Here we collect the longitudinal speed of sound, density and bulk modulus of 10 crystals of space group R-3m. The values come from calculations with PBE, run in GPAW. The mean atomic mass is set by the formula of each crystal. The calculations do not affect it.

```
crystal  longitudinal speed of sound (km/s)  density (g/cm³)  mean atomic mass (u)  bulk modulus (GPa)
CsRbF2                                3.033             4.08                    64               22.72
Pb2TeSe                               3.107             7.95                   155               42.62
Sn2TeSe                               3.672             6.13                   111               44.71
Ge2TeSe                               4.329             5.91                    88               53.63
GaAs                                  4.622             4.93                    72               56.09
ZrTa2B6                               7.529            10.04                    58              282.52
TaNb2B6                               8.156             8.63                    48              294.80
Zr2TaB6                               8.350             8.02                    48              260.74
NbMo2B6                               8.450             7.19                    39              291.52
Nb2MoB6                               8.780             7.02                    39              289.61
```

- Of all crystals here, TaNb2B6 has the highest bulk modulus, with 294.80 GPa. At the other end is CsRbF2, with 22.72 GPa.
- There is a trend between the longitudinal speed of sound and the bulk modulus. Crystals with a higher longitudinal speed of sound mostly show a higher bulk modulus.
- Nb2MoB6 and TaNb2B6 go against this trend. Nb2MoB6 has the higher longitudinal speed of sound of the two, 8.780 km/s against 8.156 km/s. Yet its bulk modulus is lower: 289.61 GPa against 294.80 GPa.
- Among these crystals, 5 contain boron. Their mean bulk modulus is 283.84 GPa. For the rest it is 43.95 GPa.

The volumes given by PBE are usually a little too large, and the densities a little too low.